# On the electron affinity, band gap and ionisation energy of films with (110) faces

The table below lists the electron affinity, band gap and ionisation energy of 11 films with (110) faces, as they were calculated with rSCAN in GPAW 26.7.0. The atomic positions and cells had been relaxed with PBEsol before the present calculations were made.

| crystal | crystal structure | film | electron affinity (eV) | band gap (eV) | ionisation energy (eV) |
|---|---|---|---|---|---|
| LiCl(110) | rock salt | 12.6 Å | 1.226 | 5.816 | 7.042 |
| LiH(110) | rock salt | 9.8 Å | 1.085 | 3.401 | 4.486 |
| Na2Te(110) | antifluorite | 10.2 Å | 2.374 | 2.555 | 4.929 |
| GeS2(110) | I-42d | 9.8 Å | 4.699 | 2.263 | 6.962 |
| AlP(110) | zinc blende | 7.7 Å | 4.392 | 1.720 | 6.112 |
| CdTe(110) | zinc blende | 11.4 Å | 3.822 | 1.720 | 5.542 |
| SiGe(110) | zinc blende | 7.8 Å, H-capped | 3.300 | 1.470 | 4.769 |
| GaP(110) | zinc blende | 13.5 Å | 4.423 | 1.217 | 5.641 |
| Ge(110) | diamond | 8.0 Å, H-capped | 3.436 | 1.215 | 4.651 |
| GaCuSe2(110) | I-42d | 5.9 Å | 4.781 | 0.771 | 5.551 |
| ZnSnAs2(110) | I-42d | 6.2 Å | 4.996 | 0.147 | 5.143 |

- Among the crystals of the table, ZnSnAs2(110) had the largest electron affinity, at 4.996 eV, and LiH(110) the smallest, at 1.085 eV.
- As a tendency, the band gap decreased across the table as the electron affinity increased.
- This did not hold for GeS2(110) and Ge(110). The electron affinity of GeS2(110) was larger (4.699 eV against 3.436 eV), while its band gap was larger (2.263 eV against 1.215 eV).